Calculated minimum direct gap and effective electron mass of crystals that contain bromine

Calculated values of minimum direct gap and effective electron mass for 6 crystals that contain bromine are collected in the table. The calculations used PBE in FLEUR. The crystal structures were relaxed beforehand with another method, PBEsol. Mean atomic masses are taken from the formula and are not results of the calculations.

| crystal | minimum direct gap (eV) | electron mass (mₑ) | mean atomic mass (u) |
|---|---|---|---|
| Ag3Br2Cl (P-6m2) | 0.8 | 0.2 | 86.5 |
| Cd2BrCl3 (P-6m2) | 1.1 | 0.2 | 68.5 |
| Tl2BrF (P4/mmm) | 1.3 | 0.4 | 126.9 |
| CsInBrCl (P4mm) | 2.9 | 0.3 | 90.8 |
| Cs2NaBr3 (P-3m1) | 4.1 | 0.4 | 88.1 |
| CaBr2 (Pnnm) | 4.6 | 0.8 | 66.6 |

On the whole, the crystals with a larger effective electron mass are also those with a larger minimum direct gap, with some exceptions. Compare Tl2BrF with CsInBrCl: Tl2BrF has the larger effective electron mass, 0.4 mₑ against 0.3 mₑ, and still its minimum direct gap (1.3 eV) is smaller than that of CsInBrCl (2.9 eV). CaBr2 shows the largest minimum direct gap here (4.6 eV), Ag3Br2Cl the smallest (0.8 eV). On average, the minimum direct gap is 1.6 eV for the 3 crystals that contain chlorine and 3.3 eV for the others.